## Calculated effective hole mass, band gap and effective electron mass for crystals of four elements

Here are 11 crystals of four elements with their effective hole mass, band gap and effective electron mass, calculated with r2SCAN+D4 using VASP 6.6.1. These calculations start from structures that had already been relaxed with r2SCAN+D3(BJ). The average atomic mass column needs no calculation beyond the formula itself.

| crystal | hole mass (mₑ) | band gap (eV) | mean atomic mass (u) | electron mass (mₑ) |
|---|---|---|---|---|
| BaP2H4O4 (Ccce) | 1.5 | 5.53 | 24.30 | 0.719 |
| AlGa2BN4 (Pmm2) | 1.5 | 2.66 | 29.16 | 0.300 |
| Na4SrTe2F2 (P4/mmm) | 1.0 | 0.90 | 52.53 | 0.447 |
| La2SeCl2F2 (R-3m) | 1.0 | 3.07 | 66.53 | 0.898 |
| BaSrTl4O4 (P2/m) | 0.6 | 1.71 | 110.65 | 0.316 |
| Bi5SbTe8S (Cm) | 0.4 | 0.77 | 147.97 | 0.162 |
| Ga5In3Se6S2 (P3m1) | 0.4 | 1.22 | 76.94 | 0.151 |
| GaIn3Se3S (Cm) | 0.3 | 0.95 | 85.39 | 0.154 |
| Ga3In3Te2Se4 (Cm) | 0.3 | 0.90 | 93.73 | 0.137 |
| Bi3SbTe4S2 (Cm) | 0.2 | 0.55 | 132.32 | 0.141 |
| BiSb3Te5Se (Cm) | 0.1 | 0.32 | 129.12 | 0.139 |

There is a tendency for a larger effective electron mass to come with a larger effective hole mass. Na4SrTe2F2 and AlGa2BN4 go the other way. The effective electron mass is 0.447 mₑ for Na4SrTe2F2 and 0.300 mₑ for AlGa2BN4, so larger for Na4SrTe2F2, but the effective hole mass of Na4SrTe2F2 is smaller, 1.0 mₑ against 1.5 mₑ.

One caveat: calculations like these can't show that every crystal here can be made, and some exist only on paper.